The elastic constant C44 and minimum optical phonon frequency given here for 9 crystals of two elements are calculated values, obtained with optB88-vdW in VASP.

```
crystal              C44 (GPa)  min. optical phonon at Γ (cm⁻¹)
Li2O (antifluorite)         59                            440.0
CoSi2 (fluorite)            80                            314.4
TiNi3 (Cu3Au type)         106                            189.2
SiGe (wurtzite)             44                             67.6
Zn3Pt (P-6m2)               29                             64.0
BN (P-6m2)                   6                             51.1
Se2C (rutile)                3                             30.7
GaN (P-6m2)                 15                            -82.1
AlN (P-6m2)                 31                           -209.6
```

- The highest elastic constant C44 in the table is found for TiNi3 (106 GPa), the lowest for Se2C (3 GPa).
- A higher minimum optical phonon frequency is in general accompanied by a higher elastic constant C44.
- The tendency is not followed by BN and AlN. Although the minimum optical phonon frequency of BN is higher (51.1 cm⁻¹ against -209.6 cm⁻¹), its elastic constant C44 is lower than that of AlN (6 GPa against 31 GPa).
- No steady trend in the elastic constant C44 is seen along the series BN 6 GPa, AlN 31 GPa, GaN 15 GPa, in which a single element moves down its group.
- Crystals that contain nitrogen, 3 in number, average 17 GPa in elastic constant C44, while the remaining crystals average 54 GPa.

Imaginary phonon frequencies are listed in the table as negative values. Their presence shows that the structure is not stable in the given form.